Table of effective hole mass, minimum optical phonon frequency and band gap for crystals of space group I-4m2 that contain arsenic

This table covers 8 crystals of space group I-4m2 that contain arsenic. For each crystal it gives effective hole mass, minimum optical phonon frequency and band gap, as calculated with r2SCAN in the unnamed plane-wave code.

```
crystal      hole mass (mₑ)  min. optical phonon at Γ (cm⁻¹)  band gap (eV)
Al3SbAs2                0.2                             78.3            1.5
AlGa2In2As5             0.1                             49.5            0.8
Al2CuAsSe2              0.4                             66.3            1.1
Al2CuAsS2               0.6                             80.6            1.3
Al5As2P3                0.4                             88.8            1.8
Al3As2P                 0.3                            100.9            1.8
GaIn2As2P               0.1                             61.2            0.5
Al2CuAsTe2              0.3                             58.8            1.2
```

In the series Al2CuAsS2 1.3 eV, Al2CuAsSe2 1.1 eV, Al2CuAsTe2 1.2 eV, one element moves down a group. The band gap follows no steady direction. A higher minimum optical phonon frequency mostly goes with a larger band gap. This is a tendency, not a strict rule. Compare Al2CuAsSe2 with Al2CuAsTe2. The minimum optical phonon frequency of Al2CuAsSe2 is higher: 66.3 cm⁻¹ against 58.8 cm⁻¹. The band gap of Al2CuAsSe2 is smaller: 1.1 eV against 1.2 eV.